Calculated surface energy and mean nearest-neighbour distance of films that contain titanium

The table below lists the surface energy and mean nearest-neighbour distance of 12 films that contain titanium. All values were calculated with PET-OMat-S in UPET.

| crystal | crystal structure | film | surface energy (J/m²) | mean nearest-neighbour distance (Å) |
|---|---|---|---|---|
| TiFe3Co2(100) | Cmmm | 6.0 Å | 2.33 | 2.4657 |
| TiPdSi2(100) | Pmn2_1 | 3.9 Å | 1.22 | 2.4678 |
| TiWC2(11-20) | R-3m | 9.1 Å | 2.60 | 2.1075 |
| Ti2SiC(010) | Pmc2_1 | 9.4 Å | 1.94 | 2.1784 |
| Ti3CoPd2Ge3(010) | Amm2 | 5.7 Å | 1.79 | 2.5276 |
| TiCo2Hg(110) | Heusler | 4.3 Å | 1.31 | 2.3959 |
| TiVSi4(010) | P2_1/m | 7.1 Å | 1.57 | 2.4496 |
| TiMoN2(10-10) | P-3m1 | 9.8 Å | 1.51 | 2.1013 |
| TiCuSn(10-10) | P6_3mc | 11.5 Å | 1.36 | 2.6539 |
| ZrTi2N3(100) | C2/m | 13.0 Å | 0.92 | 2.1151 |
| Ti2AlCu(001) | P2_1/m | 15.0 Å | 2.09 | 2.6291 |
| ZrTiO4(001) | P2/c | 7.6 Å | 0.96 | 1.9384 |

In this table, the surface energy and the mean nearest-neighbour distance are not related in any clear way.